Computed electron affinity, band gap and ionisation energy of selected films that contain silicon

This table contains 11 films that contain silicon together with their electron affinity, band gap and ionisation energy, each calculated with r2SCAN as implemented in the unnamed code. All crystal structures were relaxed beforehand with PBE.

\begin{tabular}{lrrrrr}
\hline
crystal & crystal structure & film & electron affinity (eV) & band gap (eV) & ionisation energy (eV) \\
\hline
Si2GeSn(11-20) & P3m1 & 4.1 Å, H-capped & 2.822 & 2.770 & 5.592 \\
SiGe(10-10) & R-3m & 5.7 Å, H-capped & 3.271 & 1.850 & 5.120 \\
Si2GeC(11-20) & R3m & 3.4 Å & 4.252 & 0.758 & 5.010 \\
Si3GeSn2C4(11-20) & P3m1 & 3.4 Å & 3.813 & 1.054 & 4.866 \\
Si4Ge2SnC3(11-20) & R3m & 3.5 Å & 4.072 & 0.746 & 4.818 \\
Si3GeSnC3(11-20) & P3m1 & 6.8 Å & 4.331 & 0.458 & 4.789 \\
SiGe2Pb(100) & Pmn2\_1 & 8.4 Å & 4.479 & 0.283 & 4.761 \\
NbSiC2(11-20) & P3m1 & 4.8 Å & 4.296 & 0.440 & 4.736 \\
Si2Ge5C3(11-20) & R3m & 6.9 Å & 4.408 & 0.282 & 4.690 \\
Si3Ge2Sn2C3(11-20) & R3m & 7.3 Å & 4.335 & 0.285 & 4.620 \\
Al4SiC2(11-20) & R-3m & 3.6 Å & 3.607 & 0.957 & 4.564 \\
\hline
\end{tabular}

With some exceptions, the crystals with a higher ionisation energy are also those with a larger band gap. SiGe2Pb(100) and Al4SiC2(11-20) do not follow this trend. SiGe2Pb(100) has the higher ionisation energy (4.761 eV against 4.564 eV), but its band gap is smaller (0.283 eV against 0.957 eV). A mean ionisation energy of 4.762 eV is found for the 8 crystals that contain carbon, and one of 5.158 eV for the rest.